### Density of states near the Fermi level and volume per atom of crystals of space group R-3m

The table lists the density of states near the Fermi level and volume per atom of 16 crystals of space group R-3m. All values were calculated with PBE in SIESTA.

\begin{tabular}{lrr}
\hline
crystal & DOS within 0.2 eV of the Fermi level (states/eV per atom) & volume per atom (Å³) \\
\hline
In5Bi & 0.310 & 33.4 \\
Ga5Bi & 0.417 & 23.7 \\
Zn2TeSe & 0.283 & 22.0 \\
NaCu4Bi2 & 0.366 & 20.7 \\
Li6ScPb & 0.787 & 19.8 \\
Zn2PBr & 0.167 & 19.3 \\
MgHfP2 & 0.171 & 19.0 \\
InCd2Ag4Pd & 0.287 & 18.9 \\
V2O3 & 0.445 & 18.5 \\
Mg2ZnCu3 & 0.392 & 14.8 \\
In2CO & 0.205 & 14.2 \\
FePt & 0.850 & 14.2 \\
Ti2C & 0.648 & 13.3 \\
ZrHf4C5 & 0.142 & 12.7 \\
LiCu & 0.332 & 12.6 \\
ZrNbO4 & 0.963 & 10.9 \\
\hline
\end{tabular}

Knowing the volume per atom of a crystal here says little about its density of states near the Fermi level. The density of states near the Fermi level is highest for ZrNbO4, at 0.963 states/eV per atom, and lowest for ZrHf4C5, at 0.142 states/eV per atom.